## Overview of formation energy and maximum atomic spin moment for crystals of space group Pc

For 11 crystals of space group Pc we calculated the formation energy and maximum atomic spin moment with PBE+U in VASP 6.6.1, and the results are in the table below. The mean atomic mass in the table comes straight from the formula, not from the calculations.

<table>
<tr><th>crystal</th><th>mean atomic mass (u)</th><th>formation energy (eV/atom)</th><th>max. spin moment of an atom (μB)</th></tr>
<tr><td>CoAg2GeO4</td><td>51.4</td><td>-1.23</td><td>2.7</td></tr>
<tr><td>CoAg2SnO4</td><td>57.2</td><td>-1.10</td><td>2.7</td></tr>
<tr><td>MnAg2SnO4</td><td>56.7</td><td>-1.28</td><td>4.5</td></tr>
<tr><td>Fe4OF7</td><td>31.0</td><td>-2.45</td><td>4.3</td></tr>
<tr><td>V2NiO3F3</td><td>29.5</td><td>-2.50</td><td>1.9</td></tr>
<tr><td>FeAg2GeO4</td><td>51.0</td><td>-1.28</td><td>3.7</td></tr>
<tr><td>NiAg2PtO4</td><td>66.7</td><td>-0.49</td><td>1.8</td></tr>
<tr><td>FeNiO2F2</td><td>30.8</td><td>-1.74</td><td>4.1</td></tr>
<tr><td>Mg3CrB2O8</td><td>19.6</td><td>-2.82</td><td>2.2</td></tr>
<tr><td>K2NiGeO4</td><td>34.2</td><td>-1.86</td><td>1.8</td></tr>
<tr><td>CoAg2SiO4</td><td>45.8</td><td>-1.65</td><td>2.7</td></tr>
</table>

If we split the table, the 3 crystals that contain iron average 4.0 μB in maximum atomic spin moment, and the remaining ones 2.5 μB. We see no clear connection between the maximum atomic spin moment and the formation energy here.